## Calculated effective hole mass and effective electron mass for crystals of two elements

This table holds calculated values of effective hole mass and effective electron mass for 14 crystals of two elements. The calculations used LDA (VWN) and were run in FLEUR MaX-R8.1. Structures used here come from earlier relaxations with PBEsol. Mean atomic masses are taken from the formulas and do not depend on the calculations.

```
crystal	structure	hole mass (mₑ)	electron mass (mₑ)	mean atomic mass (u)
BaF2	fluorite	3.5	0.48	58.4
SnO2	I4_1/amd	3.5	0.21	50.2
SnO2	rutile	1.3	0.18	50.2
Cu2O	Pn-3m	0.3	0.95	47.7
Li2Te	antifluorite	0.5	0.35	47.2
SrF2	fluorite	2.1	0.50	41.9
AlP	zinc blende	0.3	0.32	29.0
Mg3P2	P-3m1	0.3	0.33	27.0
CaF2	fluorite	1.9	0.54	26.0
BP	zinc blende	0.3	0.31	20.9
AlN	wurtzite	0.7	0.31	20.5
SiC	P6_3mc	0.6	0.36	20.0
SiC	zinc blende	0.5	0.30	20.0
AlH3	R-3c	1.0	0.31	7.5
```

The effective electron mass spans from 0.18 mₑ for SnO2 (rutile) to 0.95 mₑ for Cu2O. Across the table, the mean atomic mass and the effective electron mass vary without a clear connection.

A similar mean atomic mass does not guarantee a similar effective electron mass. Cu2O and Li2Te have mean atomic masses of 47.7 u and 47.2 u but effective electron masses of 0.95 mₑ and 0.35 mₑ. Each step in CaF2 0.54 mₑ, SrF2 0.50 mₑ, BaF2 0.48 mₑ takes one element one period further down its group, and each step lowers the effective electron mass.